**Maximum atomic spin moment and density of states near the Fermi level of films that contain aluminium**

We calculated the maximum atomic spin moment and density of states near the Fermi level of 14 films that contain aluminium with r2SCAN, using the unnamed code, and collect the values below.

```
crystal             crystal structure                     film  max. spin moment of an atom (μB)  DOS within 0.2 eV of the Fermi level (states/eV per atom)
TaAlCo2(110)                  Heusler                    6.2 Å                              1.07                                                       0.58
Ti3Al3Cu3Ir(11-20)                  –   8 Å, Ti at the surface                              1.17                                                       0.63
Al2CoCu(110)                   P4/mmm                   10.1 Å                              1.26                                                       0.33
Al4Co2Cu3(100)                      –   9 Å, Co at the surface                              1.28                                                       0.38
TiAlAg2(110)                   P4/mmm                    4.2 Å                              1.35                                                       0.71
Al5Co4Pt(110)                  P4/mmm                    4.0 Å                              1.63                                                       0.54
Al4Co3Ni2Ru3(100)                P2/m                   18.2 Å                              1.63                                                       0.77
AlCoNiIr(110)                       –   8 Å, Ni at the surface                              1.94                                                       0.72
AlCo3Cu5(100)                       –   8 Å, Co at the surface                              2.14                                                       0.52
AlGaFe3(10-11)                   R-3m                   16.7 Å                              2.72                                                       0.47
MnAlCo2(110)                  Heusler                    6.0 Å                              3.49                                                       0.54
YMnAl(100)                          –  10 Å, Al at the surface                              3.62                                                       0.80
MnAl2Ni(110)                   P4/mmm                    5.9 Å                              3.89                                                       0.43
Y5Mn5Al3As2(100)                    –  10 Å, As at the surface                              3.95                                                       0.63
```

In these data, the density of states near the Fermi level does not follow the maximum atomic spin moment in any clear way. A similar maximum atomic spin moment does not guarantee a similar density of states near the Fermi level. MnAl2Ni(110) and Y5Mn5Al3As2(100) have maximum atomic spin moments of 3.89 μB and 3.95 μB but densities of states near the Fermi level of 0.43 states/eV per atom and 0.63 states/eV per atom.